The following table contains calculated maximum shift of a host atom and outward shift of the neighbours for 8 point defects in crystals that contain oxygen. All calculations used PET-OMat-S and were run in UPET.

```
crystal,crystal structure,defect,max. shift of a host atom (Å),mean outward shift of neighbours (Å)
SrWO4,I4_1/a,"Sr vacancy, cell of 23 atoms",0.62,0.23
MgZn2O3,P3m1,"Zn vacancy (site 4 of 4), cell of 35 atoms",0.38,0.29
BiFeO3,R3c,"Bi-on-Fe antisite, cell of 30 atoms",0.28,0.23
MgZnO2,Pm,"Mg vacancy (site 3 of 3), cell of 23 atoms",0.24,0.22
HfGeO4,I4_1/a,"Hf-on-Ge antisite, cell of 24 atoms",0.18,0.17
Mg3Zn2O5,R-3m,"Mg vacancy (site 1 of 2), cell of 39 atoms",0.16,0.13
LiAl10CuO16,P2/m,"O vacancy (site 1 of 6), cell of 27 atoms",0.15,-0.04
TiMnO3,R-3,"Mn-on-Ti antisite, cell of 40 atoms",0.06,-0.02
```

Across the table, the outward shift of the neighbours is largest for the Zn vacancy in MgZn2O3 (0.29 Å) and smallest for the O vacancy in LiAl10CuO16 (-0.04 Å). As a rule, though not in every case, the maximum shift of a host atom is larger for crystals whose outward shift of the neighbours is larger. The trend does not hold for the Zn vacancy in MgZn2O3 and the Sr vacancy in SrWO4. The outward shift of the neighbours is larger for the Zn vacancy in MgZn2O3 (0.29 Å) than for the Sr vacancy in SrWO4 (0.23 Å), but the maximum shift of a host atom of the Zn vacancy in MgZn2O3, 0.38 Å, is smaller than the 0.62 Å of the Sr vacancy in SrWO4.